Results for films with (010) faces that contain carbon: surface energy and work function

The following table contains calculated values of the surface energy and work function for 9 films with (010) faces that contain carbon. The calculations were performed in Quantum ESPRESSO 7.5 with PBEsol.

| crystal | crystal structure | film | surface energy (J/m²) | work function (eV) |
|---|---|---|---|---|
| HfTa2C3(010) | Immm | 9.0 Å | 1.80 | 3.506 |
| Ti3NbCN3(010) | Cm | 7.5 Å | 3.12 | 3.407 |
| Ta3NbC4(010) | C2/m | 4.7 Å | 3.72 | 4.221 |
| VW2CN2(010) | Amm2 | 4.3 Å | 3.21 | 4.404 |
| TaNb2CN2(010) | Imm2 | 8.8 Å | 1.60 | 3.256 |
| Ti3CN2(010) | C2/c | 4.5 Å | 3.66 | 3.886 |
| Hf2Ta3C5(010) | Immm | 4.5 Å | 2.08 | 3.258 |
| HfTa2Nb2C5(010) | Cm | 6.7 Å | 1.77 | 3.392 |
| WSiC2(010) | Pmn2_1 | 13.3 Å | 3.05 | 4.479 |

At 4.479 eV, the work function of WSiC2(010) is the largest in this set. That of TaNb2CN2(010), at 3.256 eV, is the smallest. As a rule, though not without exceptions, the crystals with the larger work function are also those with the higher surface energy.

The tendency is not followed by WSiC2(010) and Ti3CN2(010). Here WSiC2(010) has the larger work function, 4.479 eV compared with 3.886 eV, while its surface energy of 3.05 J/m² is lower than the value of 3.66 J/m² for Ti3CN2(010). A close match in work function does not imply a close match in surface energy. The work function of Ti3NbCN3(010) is 3.407 eV and that of HfTa2Nb2C5(010) is 3.392 eV, while the corresponding surface energies are 3.12 J/m² and 1.77 J/m². The 3 crystals that contain hafnium have a mean work function of 3.385 eV, compared with 3.942 eV for the remaining crystals.